All electron affinity, surface energy, ionisation energy and minimum direct gap values for the 14 films with (11-20) faces below were calculated in SIESTA at the PBE level.

| crystal | crystal structure | film | electron affinity (eV) | surface energy (J/m²) | ionisation energy (eV) | minimum direct gap (eV) |
|---|---|---|---|---|---|---|
| BeO(11-20) | wurtzite | 10.8 Å | 1.3 | 1.927 | 7.79 | 6.452 |
| Mg2SeS(11-20) | P3m1 | 4.1 Å | 2.8 | 0.463 | 6.32 | 3.692 |
| YAlO3(11-20) | R-3c | 8.0 Å | 2.4 | 1.358 | 6.30 | 3.923 |
| Na3Ag2Cl5(11-20) | R-3m | 4.0 Å | 2.8 | 0.203 | 6.19 | 3.343 |
| CsNaCl2(11-20) | R-3m | 8.9 Å | 0.8 | 0.192 | 5.50 | 4.657 |
| MgZnTe2(11-20) | P3m1 | 11.2 Å | 3.2 | 0.275 | 5.45 | 2.291 |
| Al3GaSb2P2(11-20) | R3m | 4.2 Å | 3.5 | 0.468 | 5.27 | 1.867 |
| AlInAsP(11-20) | R3m | 6.2 Å | 4.6 | 0.622 | 5.16 | 0.518 |
| Al2InAs3(11-20) | P3m1 | 8.3 Å | 3.9 | 0.590 | 5.15 | 1.503 |
| Ga3In2As5(11-20) | R3m | 6.3 Å | 4.4 | 0.535 | 4.90 | 0.756 |
| In2TeC(11-20) | R3m | 8.0 Å | 4.1 | 0.432 | 4.75 | 0.739 |
| LaYO3(11-20) | P3m1 | 5.7 Å | 0.6 | 1.246 | 3.58 | 3.131 |
| Na3Li3Bi2(11-20) | P-6m2 | 13.0 Å | 3.0 | 0.363 | 3.21 | 0.195 |
| RbKH2(11-20) | R-3m | 6.2 Å | 0.7 | 0.323 | 2.87 | 2.307 |

Of all the crystals in the table, BeO(11-20) shows the highest ionisation energy (7.79 eV) and RbKH2(11-20) the lowest (2.87 eV). In general, a higher ionisation energy goes along with a larger minimum direct gap in this set. This is not without exceptions. AlInAsP(11-20), whose ionisation energy of 5.16 eV is higher than that of RbKH2(11-20) (2.87 eV), has a minimum direct gap of 0.518 eV, which is smaller than the 2.307 eV of RbKH2(11-20).